Results for films that contain silicon: work function and maximum atomic spin moment

Here we look at 8 films that contain silicon. For each one the table gives work function and maximum atomic spin moment, calculated with PBEsol using SIESTA 5.4.2.

```json
[
  {"crystal": "YMnSi(100)", "crystal structure": "P4/nmm", "film": "9.7 Å", "work function (eV)": 3.2, "max. spin moment of an atom (μB)": 2.285},
  {"crystal": "TiMnSi2(100)", "crystal structure": "Pmn2_1", "film": "7.5 Å", "work function (eV)": 4.3, "max. spin moment of an atom (μB)": 2.129},
  {"crystal": "Mn2NiSi(100)", "crystal structure": "I-4m2", "film": "5.4 Å", "work function (eV)": 4.3, "max. spin moment of an atom (μB)": 3.946},
  {"crystal": "Co2Si(001)", "crystal structure": "Pnma", "film": "10.5 Å", "work function (eV)": 4.5, "max. spin moment of an atom (μB)": 1.172},
  {"crystal": "MnCo2Si(110)", "crystal structure": "Heusler", "film": "5.9 Å", "work function (eV)": 4.6, "max. spin moment of an atom (μB)": 3.340},
  {"crystal": "Fe3NiSi2(010)", "crystal structure": "Amm2", "film": "7.8 Å", "work function (eV)": 4.6, "max. spin moment of an atom (μB)": 2.190},
  {"crystal": "Co3Si2(11-20)", "crystal structure": "P-6m2", "film": "3.8 Å", "work function (eV)": 4.8, "max. spin moment of an atom (μB)": 0.616},
  {"crystal": "Fe2Si(11-20)", "crystal structure": "P-3m1", "film": "7.8 Å", "work function (eV)": 4.8, "max. spin moment of an atom (μB)": 2.568}
]
```

Knowing the maximum atomic spin moment of a crystal here tells us little about its work function. The two are not clearly related. It helps to look at a subset. Among the crystals, 4 contain manganese. Their mean maximum atomic spin moment is 2.925 μB, against 1.637 μB for the remaining ones.